## Computed shear modulus, maximum zone-centre phonon frequency without LO shift and formation energy of selected crystals that contain vanadium

Listed below are 11 crystals that contain vanadium together with their shear modulus, maximum zone-centre phonon frequency without LO shift and formation energy. All values were obtained from PBEsol calculations performed in VASP.

| crystal | structure | shear modulus (GPa) | max. phonon at Γ, no LO shift (cm⁻¹) | formation energy (eV/atom) |
|---|---|---|---|---|
| V3Sn | Pm-3n | 11.4 | 264.3 | -0.115 |
| ZrV2 | cubic Laves | 13.9 | 259.3 | 0.040 |
| Cs2VPbCl6 | Fm-3m | 14.7 | 283.9 | -1.545 |
| LuVS4 | I4_1/amd | 23.1 | 517.9 | -1.168 |
| VFeBi | half-Heusler | 29.6 | 254.6 | 0.149 |
| NbVAg2O6 | Fm-3m | 74.2 | 895.5 | -1.713 |
| V2Cd2O7 | Fd-3m | 90.3 | 814.4 | -1.925 |
| VGaO4 | Cmmm | 92.2 | 794.2 | -2.129 |
| NbV2Si6 | C222 | 150.1 | 434.0 | -0.593 |
| Ti3VC4 | Pm-3m | 200.7 | 622.4 | -0.817 |
| TaVB4 | Pmma | 228.8 | 950.8 | -0.727 |

As a tendency, the maximum zone-centre phonon frequency without LO shift is higher for crystals whose shear modulus is higher. NbV2Si6 and NbVAg2O6 run against the tendency: with a shear modulus of 150.1 GPa against 74.2 GPa, NbV2Si6 has the higher shear modulus, whereas its maximum zone-centre phonon frequency without LO shift, 434.0 cm⁻¹ against 895.5 cm⁻¹, is lower. Another exception is found for VFeBi and V3Sn. Of the two, VFeBi has the higher shear modulus, at 29.6 GPa against 11.4 GPa, while its maximum zone-centre phonon frequency without LO shift (254.6 cm⁻¹) is lower than that of V3Sn (264.3 cm⁻¹). Values of the shear modulus lie between 11.4 GPa, for V3Sn, and 228.8 GPa, for TaVB4.